# Calculated effective electron mass and band gap across crystals of space group Cmcm

For 7 crystals of space group Cmcm, we calculate the effective electron mass and band gap with r2SCAN, running the calculations in VASP 6.6.1, and collect the results in the table below. A prior relaxation with PBEsol fixes the crystal structures used here. Unlike the other columns, the mean atomic mass needs no calculation beyond the formula itself.

| crystal | electron mass (mₑ) | band gap (eV) | mean atomic mass (u) |
|---|---|---|---|
| SrBiIO2 | 0.565 | 3.3 | 91.10 |
| Na2SnO3 | 0.422 | 2.5 | 35.45 |
| ScBiSO2 | 0.570 | 1.9 | 63.60 |
| SnSbClO2 | 0.318 | 1.8 | 61.58 |
| CdAgAsO4 | 0.270 | 0.6 | 51.31 |
| Ca4SbPO | 0.277 | 1.4 | 47.01 |
| NaLiO2 | 1.069 | 2.7 | 15.48 |

Where the band gap is larger, the effective electron mass tends to be larger too. The trend does not hold for SrBiIO2 and ScBiSO2. The band gap of SrBiIO2 (3.3 eV) exceeds that of ScBiSO2 (1.9 eV), while the effective electron mass of SrBiIO2 (0.565 mₑ) is smaller than the 0.570 mₑ of ScBiSO2.